Point defects in crystals that contain tin and their calculated change in volume per atom and distance to the site's neighbours

The table below lists the change in volume per atom and distance to the site's neighbours of 18 point defects in crystals that contain tin, calculated with rSCAN in VASP 6.6.1.

```
crystal	crystal structure	defect	change in volume (%)	mean distance to neighbours (Å)
Si7SnC8	P3m1	14.3% In	6.140	2.1786
Si4Ge5Sn3	P3m1	11.1% Al	-1.509	2.4520
Si4Ge3Sn3	Imm2	25% Ga	1.186	2.5720
ZnSnAsP	Pmm2	Cd-doped, cell of 32 atoms	1.526	2.5749
Si2Ge3Sn5	Cm	16.7% Al	0.226	2.5787
Si2Ge5Sn	P3m1	Sb-doped, cell of 32 atoms	0.278	2.6385
ZnSnSb2	I-42d	25% Al	-2.756	2.6835
Cu5AgSn2	Pmm2	25% Ga	-2.915	2.7432
SiGe6Sn5	P3m1	6.67% Sb	0.775	2.7433
Ge4Sn	I-4m2	12.5% Sb	7.345	2.7719
AuSn	NiAs type	25% Pd	-4.011	2.7752
PtSn	NiAs type	Au-doped, cell of 32 atoms	0.713	2.8025
K2SnAs2S6	P-3	16.7% Cl	7.359	2.8916
Ir5Sn7	I4mm	4.76% Sb	0.172	2.9936
GeSnPb2	R3m	14.3% Sb	1.902	3.0015
SnTe	rock salt	12.5% S	-0.320	3.1206
Cd6SnSb	P4/mmm	16.7% Pb	3.967	3.2777
LaSn3	Cu3Au type	Sb-doped, cell of 32 atoms	0.079	3.4039
```

The distance to the site's neighbours ranges from 2.1786 Å for Si7SnC8 with 14.3% In to 3.4039 Å for Sb-doped LaSn3. For the crystals considered here, the distance to the site's neighbours and the change in volume per atom vary largely independently of each other.

Averaged over the 6 crystals that contain silicon, the distance to the site's neighbours is 2.5272 Å. For the others, the mean is 2.9200 Å. SiGe6Sn5 with 6.67% Sb and Ge4Sn with 12.5% Sb have nearly the same distance to the site's neighbours (2.7433 Å and 2.7719 Å), yet their change in volume per atom differs clearly (0.775 % against 7.345 %).